## Distance to the site's neighbours and substitution energy of carbon-doped crystals

For 9 carbon-doped crystals, we calculated the distance to the site's neighbours and substitution energy with r2SCAN+rVV10, using the unnamed code, and collect the results here.

| crystal | crystal structure | defect | mean distance to neighbours (Å) | substitution energy (eV) |
|---|---|---|---|---|
| Cu2ZnSnSe4 | I-42m | C-doped, cell of 32 atoms | 1.974 | 4.0 |
| ZnSe | wurtzite | C-doped, cell of 36 atoms | 1.998 | 6.0 |
| ZrS2 | CdI2 type | C-doped, cell of 27 atoms | 2.203 | 5.9 |
| SrTiO3 | cubic perovskite | C-doped, cell of 40 atoms | 2.043 | 8.9 |
| PbTiO3 | P4mm | C-doped, cell of 30 atoms | 2.038 | 8.1 |
| Sb2S3 | Pnma | C-doped, cell of 40 atoms | 2.173 | 5.1 |
| BN | wurtzite | C-doped, cell of 72 atoms | 1.575 | 4.7 |
| SnS2 | Fd-3m | C-doped, cell of 24 atoms | 2.224 | 5.5 |
| SnO | P4/nmm | C-doped, cell of 32 atoms | 2.163 | 6.2 |

The highest substitution energy in the table belongs to C-doped SrTiO3 (8.9 eV), the lowest to C-doped Cu2ZnSnSe4 (4.0 eV). No clear link between substitution energy and distance to the site's neighbours appears in these data. Taken as a group, the 3 crystals that contain oxygen have a mean substitution energy of 7.7 eV, while the others have one of 5.2 eV.

All defects are taken as neutral. Their energies refer to atoms exchanged with the pure elements.